### Longitudinal speed of sound, Poisson's ratio, electron–phonon coupling constant and transverse speed of sound for crystals of space group P4/mmm

The following 15 crystals of space group P4/mmm are listed with their longitudinal speed of sound, Poisson's ratio, electron–phonon coupling constant and transverse speed of sound, as calculated in the unnamed plane-wave code with r2SCAN.

```
crystal  longitudinal speed of sound (km/s)  Poisson's ratio  electron–phonon coupling λ  transverse speed of sound (km/s)
Ta2CuW                                 4.38             0.37                       0.723                             2.008
Ta2RuW                                 5.00             0.32                       0.196                             2.582
TaAl2Rh                                5.59             0.31                       0.419                             2.927
Al2CuIr                                5.59             0.29                       0.401                             3.043
TiTaAl2                                5.87             0.27                       0.349                             3.312
Ti2RuMo                                6.19             0.33                       0.478                             3.135
Hf2CN                                  6.37             0.20                       0.475                             3.920
Al2NiRh                                6.63             0.30                       0.272                             3.556
ZrHfC2                                 7.10             0.19                       0.183                             4.371
AlRu2Si                                7.18             0.27                       0.233                             4.013
HfTiN2                                 7.29             0.23                       1.071                             4.297
HfNbC2                                 7.35             0.20                       0.751                             4.521
ScHfN2                                 7.43             0.20                       0.419                             4.554
HfTiCN                                 7.52             0.20                       0.522                             4.613
ZrTiC2                                 9.04             0.20                       0.291                             5.521
```

In this table, electron–phonon coupling constant does not follow longitudinal speed of sound in any clear way. The largest electron–phonon coupling constant belongs to HfTiN2, at 1.071. The smallest belongs to ZrHfC2, at 0.183.